Overview of the density and mean nearest-neighbour distance of crystals that contain barium

For 13 crystals that contain barium, I calculated the density and mean nearest-neighbour distance with PET-OMAD-S as implemented in UPET. The results are collected in the following table. The column with the mean atomic mass is determined by the formula of each crystal rather than by the calculations.

| crystal | structure | mean atomic mass (u) | density (g/cm³) | mean nearest-neighbour distance (Å) |
|---|---|---|---|---|
| BaSrTi2O6 | P4mm | 41.67 | 5.651 | 2.0739 |
| BaCaZr2O6 | Amm2 | 45.59 | 5.292 | 2.1436 |
| Ba3SrCa2Mo2O12 | P-4m2 | 48.18 | 5.567 | 2.1500 |
| BaC2 | C2/m | 53.78 | 3.925 | 1.8219 |
| BaLiP | P6_3/mmc | 58.41 | 3.913 | 2.8426 |
| Ba2ClF3 | Pn-3m | 61.18 | 4.349 | 2.8339 |
| BaNi2P2 | I4/mmm | 63.33 | 5.922 | 2.4430 |
| Ba3In2O6 | I4/mmm | 67.06 | 6.484 | 2.2467 |
| BaPbO3 | I4/mcm | 78.51 | 8.271 | 2.2898 |
| Ba3Ca | Cu3Au type | 113.02 | 3.483 | 4.2397 |
| Ba3LaAs2 | Immm | 116.79 | 5.691 | 3.2812 |
| BaPtAs | P6_3/mmc | 135.78 | 8.858 | 2.8021 |
| Ba4Bi3 | I-43d | 168.04 | 6.733 | 3.5214 |

- The smallest mean nearest-neighbour distance in this set is that of BaC2 (1.8219 Å), and the largest is that of Ba3Ca (4.2397 Å).
- The mean nearest-neighbour distance and the mean atomic mass mostly rise together in this table: a larger mean nearest-neighbour distance usually goes with a higher mean atomic mass.
- For BaLiP and BaPbO3, the trend is reversed: BaLiP has the larger mean nearest-neighbour distance of the two (2.8426 Å and 2.2898 Å), but the mean atomic mass of BaLiP (58.41 u) is lower than that of BaPbO3 (78.51 u).
- Ba2ClF3 and BaPtAs have nearly the same mean nearest-neighbour distance (2.8339 Å and 2.8021 Å), but clearly different mean atomic masses (61.18 u and 135.78 u).